Calculated electron mean free path at 300 K and minimum optical phonon frequency of crystals that contain titanium

For 11 crystals that contain titanium, the following table gives the electron mean free path at 300 K and minimum optical phonon frequency as calculated with PBEsol in the unnamed code.

```
crystal,electron mean free path at 300 K (nm),min. optical phonon at Γ (cm⁻¹)
Ti3MoC4 (I4/mmm),5.2,233.14
TiNi3 (Cu3Au type),35.2,206.41
TiCu (P4/nmm),6.7,183.49
ZrTi2N3 (P-3m1),4.8,171.54
ZrTiSi (P-62m),6.7,163.32
TiTaNb2C4 (I-4m2),5.0,163.32
TiTaRu2 (P4/mmm),4.0,127.25
Ti2MoSi4Ge2 (C222),13.4,126.02
Ti3AlCu2 (P4/mmm),4.2,111.66
TiGa3 (I4/mmm),12.8,111.56
ZrTiN (Pmn2_1),5.3,61.08
```

The minimum optical phonon frequency is highest for Ti3MoC4, at 233.14 cm⁻¹, and lowest for ZrTiN, at 61.08 cm⁻¹. Comparing the minimum optical phonon frequency with the electron mean free path at 300 K, we see no consistent pattern in this table.